For each of 11 crystals that contain oxygen, the table gives the band gap and net spin moment per atom as calculated with r2SCAN+rVV10 in VASP.

| crystal | band gap (eV) | net moment per atom (μB) |
|---|---|---|
| ScFeO3 (P4mm) | 1.8 | 0.00 |
| LaFeO3 (P4mm) | 1.6 | 0.00 |
| SrMnO3 (cubic perovskite) | 0.8 | 0.00 |
| NaCrO2 (C2/m) | 2.6 | 0.00 |
| NiH12N6O4 (C2/m) | 1.7 | 0.09 |
| VO2 (fluorite) | 0.0 | 0.33 |
| Ba2NbFeO6 (P4/mmm) | 0.0 | 0.48 |
| CrH2O2 (Cmc2_1) | 1.1 | 0.80 |
| Cr2SCl2O (Pmm2) | 1.0 | 1.00 |
| GdAlO3 (P3m1) | 3.0 | 1.40 |
| Mn3WO6 (R-3) | 1.0 | 1.50 |

In this table the net spin moment per atom and the band gap show no clear relation.

Calculations of this kind do not show whether all of these crystals can be made, and some of them exist only on paper.